## Crystals that contain ruthenium compared by degree of spin polarisation near the Fermi level, density of states near the Fermi level and net spin moment per atom

The table below lists the degree of spin polarisation near the Fermi level, density of states near the Fermi level and net spin moment per atom of 13 crystals that contain ruthenium, all calculated with PBEsol in GPAW. The structures used here were not relaxed with the same method: they had been relaxed with PBE beforehand.

```
crystal             degree of spin polarisation (%)  DOS within 0.2 eV of the Fermi level (states/eV per atom)  net moment per atom (μB)
Ba2TaRuO6 (Fm-3m)                             61.57                                                       0.40                       0.1
SrRuNO2 (P4/mmm)                              10.26                                                       0.67                       0.1
NbRuPb2O6 (P4/mmm)                            32.88                                                       0.33                       0.1
ScRuBi2O6 (R3)                                95.68                                                       0.48                       0.1
CaHfRu2O6 (R32)                               25.13                                                       0.66                       0.1
PdRu4Si (P-6m2)                                2.44                                                       1.58                       0.1
Sr2TiRuO6 (I4/m)                              44.23                                                       0.32                       0.2
SrCaHfRuO6 (F-43m)                            83.01                                                       0.27                       0.2
CaRu2PbO6 (I-42m)                             31.62                                                       0.66                       0.3
Co3Cu5Ru2 (P-6m2)                             14.33                                                       0.85                       0.4
CoRu2Mo (P-6m2)                                0.13                                                       1.15                       0.4
AlFeNiRu (F-43m)                              62.88                                                       0.83                       1.0
Co3NiRu (I4mm)                                25.66                                                       1.60                       1.3
```

No crystal in the table exceeds Co3NiRu in density of states near the Fermi level (1.60 states/eV per atom), and none falls below SrCaHfRuO6 (0.27 states/eV per atom). Crystals with a higher degree of spin polarisation near the Fermi level mostly have a lower density of states near the Fermi level, although this is a tendency rather than a strict rule.

Compare ScRuBi2O6 with Sr2TiRuO6. Although ScRuBi2O6 has the higher degree of spin polarisation near the Fermi level of the two (95.68 % against 44.23 %), its density of states near the Fermi level of 0.48 states/eV per atom is higher than the 0.32 states/eV per atom of Sr2TiRuO6. If we take only the 8 crystals that contain oxygen, we find a mean density of states near the Fermi level of 0.47 states/eV per atom, compared with 1.20 states/eV per atom for all others.

Calculations of this kind do not tell us whether all of these crystals can be made, and some of them exist only on paper.